# A look at minimum direct gap, ionisation energy and electron affinity in films with (110) faces

Using VASP and PBEsol, we calculated the minimum direct gap, ionisation energy and electron affinity for 7 films with (110) faces, and the table shows the results. These calculations start from structures that had already been relaxed with another method, r2SCAN.

```
crystal       crystal structure              film  minimum direct gap (eV)  ionisation energy (eV)  electron affinity (eV)
AgGaS2(110)               I-42d             8.2 Å                      1.8                   5.997                    4.26
MgO(110)              rock salt            14.9 Å                      2.2                   4.680                    2.48
NbN(110)                 I4_1md            17.5 Å                      0.3                   2.963                    2.71
ZrCoBi(110)        half-Heusler             8.8 Å                      0.3                   4.091                    3.84
Pb7SeS6(110)               C2/m             8.3 Å                      1.2                   4.741                    3.61
SiGe(110)           zinc blende  15.9 Å, H-capped                      0.8                   4.360                    3.60
InSb(110)           zinc blende            13.9 Å                      0.5                   4.542                    4.08
```

The minimum direct gap generally follows the ionisation energy. Crystals with a higher ionisation energy mostly show a larger minimum direct gap, even if not all of them do. Not every crystal fits. AgGaS2(110) has an ionisation energy of 5.997 eV and MgO(110) one of 4.680 eV, so the ionisation energy of AgGaS2(110) is higher. Yet the minimum direct gap of AgGaS2(110) is smaller: 1.8 eV against 2.2 eV. MgO(110) and Pb7SeS6(110) have nearly the same ionisation energy, 4.680 eV and 4.741 eV, but clearly different minimum direct gaps: 2.2 eV against 1.2 eV.